We calculate the mean nearest-neighbour distance, maximum zone-centre phonon frequency without LO shift and minimum optical phonon frequency of 7 crystals that contain gallium. We use SevenNet-0+D3(BJ) and run the calculations in SevenNet. The table below shows the results.

| crystal | structure | mean nearest-neighbour distance (Å) | max. phonon at Γ, no LO shift (cm⁻¹) | min. optical phonon at Γ (cm⁻¹) |
|---|---|---|---|---|
| AlGaSbP | I2_12_12_1 | 2.4386 | 401.47 | 82.4 |
| Ga4TeSe2S | P3m1 | 2.4549 | 287.80 | 18.0 |
| Al2GaSb3 | P3m1 | 2.6608 | 290.59 | 44.7 |
| GaIn6Sb7 | R3 | 2.7747 | 178.12 | 41.6 |
| GdAl2GaO6 | Cm | 1.8609 | 791.17 | 75.0 |
| Al2GaP3 | P3m1 | 2.3574 | 414.47 | 73.2 |
| Al2GaAs3 | P3m1 | 2.4513 | 324.38 | 63.5 |

The table shows a trend. The maximum zone-centre phonon frequency without LO shift is usually lower in crystals whose mean nearest-neighbour distance is larger. Ga4TeSe2S has a mean nearest-neighbour distance of 2.4549 Å and a maximum zone-centre phonon frequency without LO shift of 287.80 cm⁻¹. Al2GaSb3 has a larger mean nearest-neighbour distance, 2.6608 Å. Its maximum zone-centre phonon frequency without LO shift, 290.59 cm⁻¹, is nonetheless higher. This pair goes against the trend. The mean maximum zone-centre phonon frequency without LO shift is 290.06 cm⁻¹ for the 3 crystals that contain antimony and 454.45 cm⁻¹ for all others.